This table holds calculated substitution energy, distance to the site's neighbours and change in volume per atom for 8 aluminium-doped crystals, obtained with SevenNet-l3i5 in SevenNet 0.13.0.

```json
[
  {"crystal": "Pd9Sn2Bi", "crystal structure": "P4/mmm", "defect": "Al-doped, cell of 24 atoms", "substitution energy (eV)": -0.46, "mean distance to neighbours (Å)": 2.814, "change in volume (%)": -1.52},
  {"crystal": "ZnGa2O4", "crystal structure": "spinel", "defect": "Al-doped, cell of 28 atoms", "substitution energy (eV)": -1.59, "mean distance to neighbours (Å)": 1.853, "change in volume (%)": 0.39},
  {"crystal": "SiGe2", "crystal structure": "P3m1", "defect": "Al-doped, +4.5% biaxial strain in the (0001) plane, cell of 24 atoms", "substitution energy (eV)": -0.09, "mean distance to neighbours (Å)": 2.535, "change in volume (%)": 0.51},
  {"crystal": "W3MoSi8", "crystal structure": "Pmmm", "defect": "Al-doped, cell of 24 atoms", "substitution energy (eV)": -0.01, "mean distance to neighbours (Å)": 2.649, "change in volume (%)": 0.76},
  {"crystal": "ThRh2Si2", "crystal structure": "I4/mmm", "defect": "Al-doped, cell of 25 atoms", "substitution energy (eV)": 0.21, "mean distance to neighbours (Å)": 2.504, "change in volume (%)": 0.84},
  {"crystal": "SrSi2", "crystal structure": "P4_332", "defect": "Al-doped, cell of 24 atoms", "substitution energy (eV)": 0.08, "mean distance to neighbours (Å)": 2.491, "change in volume (%)": 1.06},
  {"crystal": "Si", "crystal structure": "diamond", "defect": "Al-doped, cell of 32 atoms", "substitution energy (eV)": 0.25, "mean distance to neighbours (Å)": 2.447, "change in volume (%)": 1.17},
  {"crystal": "SiO2", "crystal structure": "P4_2/mnm", "defect": "Al-doped, cell of 24 atoms", "substitution energy (eV)": 0.35, "mean distance to neighbours (Å)": 1.872, "change in volume (%)": 1.78}
]
```

The substitution energy ranged from -1.59 eV for Al-doped ZnGa2O4 to 0.35 eV for Al-doped SiO2. As a tendency, crystals with a higher substitution energy also showed a larger change in volume per atom. A counterexample was Al-doped Pd9Sn2Bi compared with Al-doped ZnGa2O4. Its substitution energy of -0.46 eV exceeded the -1.59 eV of Al-doped ZnGa2O4, but its change in volume per atom of -1.52 % was smaller than the 0.39 % of Al-doped ZnGa2O4. The defects were neutral, and their energies were for atoms exchanged with the pure elements.